**Calculated volume per atom and elastic constant C33 for crystals of three elements**

This table holds calculated volume per atom and elastic constant C33 for 8 crystals of three elements. The method was r2SCAN, and the program was the unnamed code. The mean atomic mass column follows directly from each formula.

| crystal | structure | volume per atom (Å³) | mean atomic mass (u) | C33 (GPa) |
|---|---|---|---|---|
| Ta3NbC4 | I4/mmm | 11.143 | 85.5 | 739.62 |
| Nb2Si2C3 | I4/mmm | 11.357 | 39.7 | 411.73 |
| TiCo2Si2 | I4/mmm | 12.558 | 44.4 | 366.32 |
| ZrNiP2 | P4/nmm | 14.471 | 53.0 | 259.35 |
| MgZn2S3 | P3m1 | 20.570 | 41.9 | 130.23 |
| Ga2AsP | P3m1 | 21.465 | 61.3 | 168.87 |
| NaHgP | P6_3mc | 25.488 | 84.9 | 38.35 |
| NaSbSe2 | R-3m | 25.839 | 75.7 | 56.46 |

A larger volume per atom tends to go with a lower elastic constant C33, with some exceptions. An exception is Ga2AsP. Its volume per atom, 21.465 Å³, is larger than that of MgZn2S3, 20.570 Å³, but its elastic constant C33, 168.87 GPa, is higher than the 130.23 GPa of MgZn2S3. Elastic constant C33 ranges from 38.35 GPa for NaHgP to 739.62 GPa for Ta3NbC4. The volume per atom hardly separates Ta3NbC4 (11.143 Å³) from Nb2Si2C3 (11.357 Å³). Their elastic constants C33, 739.62 GPa and 411.73 GPa, are clearly apart.